### Calculated volume per atom, elastic constant C12, elastic constant C11 and density of crystals of space group P6_3/mmc

The volume per atom, elastic constant C12, elastic constant C11 and density of 10 crystals of space group P6_3/mmc are listed below. They were computed with LAMMPS 22 Jul 2025, using EAM.

| crystal | volume per atom (Å³) | C12 (GPa) | C11 (GPa) | density (g/cm³) |
|---|---|---|---|---|
| Pd | 14.77 | 172.43 | 274 | 11.961 |
| Ni2Mo | 12.78 | 113.74 | 251 | 9.238 |
| CoCu3 | 11.75 | 113.84 | 220 | 8.815 |
| Au | 17.01 | 155.74 | 210 | 19.232 |
| Ag3Pt | 16.07 | 117.41 | 204 | 13.398 |
| Ni2Pd | 12.86 | 175.63 | 175 | 9.633 |
| TiAg3 | 17.37 | 96.81 | 156 | 8.877 |
| Ag | 17.16 | 92.61 | 151 | 10.439 |
| MgAlAu2 | 19.30 | 113.34 | 102 | 9.578 |
| Mg | 22.73 | 28.35 | 66 | 1.776 |

The elastic constant C12 ranges from 28.35 GPa for Mg to 175.63 GPa for Ni2Pd. The elastic constant C12 and the elastic constant C11 tend to rise together. Where the elastic constant C12 is higher, the elastic constant C11 is mostly higher too. The tendency fails for Ni2Pd and Ni2Mo. Of the two, Ni2Pd has the higher elastic constant C12, with 175.63 GPa against 113.74 GPa. But the elastic constant C11 of Ni2Pd is lower: 175 GPa against 251 GPa. Compare CoCu3 with MgAlAu2. Their values of elastic constant C12 are close, at 113.84 GPa and 113.34 GPa. Their values of elastic constant C11 are not: 220 GPa and 102 GPa.